This table gives volume per atom and density for 18 crystals that contain hafnium. None of these values are measured. They come from PET-OMat-S calculations carried out in UPET. No calculation was needed for the mean atomic mass, since it follows from the formula.

| crystal | structure | mean atomic mass (u) | volume per atom (Å³) | density (g/cm³) |
|---|---|---|---|---|
| HfNi2Si2 | I4/mmm | 70 | 13.531 | 8.64 |
| ZrHfTi4V2Si8 | Cmmm | 49 | 15.073 | 5.42 |
| Hf2NbGeO8 | Amm2 | 54 | 11.258 | 8.00 |
| HfWN2 | P4/mmm | 98 | 10.950 | 14.80 |
| ZrHf3Si4 | Pmm2 | 92 | 17.914 | 8.56 |
| HfVO4 | P4/mmm | 49 | 10.103 | 8.04 |
| Hf6NiSb2 | P-62m | 153 | 20.779 | 12.19 |
| Hf4In2CN | P-3m1 | 121 | 17.369 | 11.59 |
| ZrHf2TaO8 | Amm2 | 63 | 11.110 | 9.43 |
| Hf5VC4 | P-3m1 | 99 | 14.542 | 11.32 |
| Hf2NbGaO8 | I-4 | 54 | 10.995 | 8.15 |
| HfMo | CsCl type | 137 | 18.262 | 12.48 |
| ZrHf2Ti2N5 | I4/mmm | 61 | 11.079 | 9.20 |
| HfTaN2 | Pmmn | 97 | 11.163 | 14.41 |
| ZrHf2TiO8 | P-42m | 52 | 10.956 | 7.88 |
| HfSi4GeC6 | P3m1 | 36 | 11.687 | 5.16 |
| HfSeSN2 | I-4m2 | 64 | 15.859 | 6.65 |
| HfTi3Si4 | P2_1/m | 54 | 15.550 | 5.80 |

The density is highest for HfWN2 (14.80 g/cm³) and lowest for HfSi4GeC6 (5.16 g/cm³). The mean atomic mass and the density tend to go together in this table: a higher mean atomic mass usually comes with a higher density.

Compare HfSeSN2 with Hf2NbGaO8. Although HfSeSN2 has the higher mean atomic mass (64 u versus 54 u), its density of 6.65 g/cm³ is lower than the 8.15 g/cm³ of Hf2NbGaO8. It may seem surprising that HfSeSN2 is less dense than Hf2NbGaO8 although its atoms are heavier. The explanation is that they take up more room, 15.859 Å³ per atom against 10.995 Å³, and density is the mean atomic mass divided by the volume per atom. Of the crystals in the table, 5 contain silicon. Their mean density is 6.72 g/cm³, while the others average 10.32 g/cm³.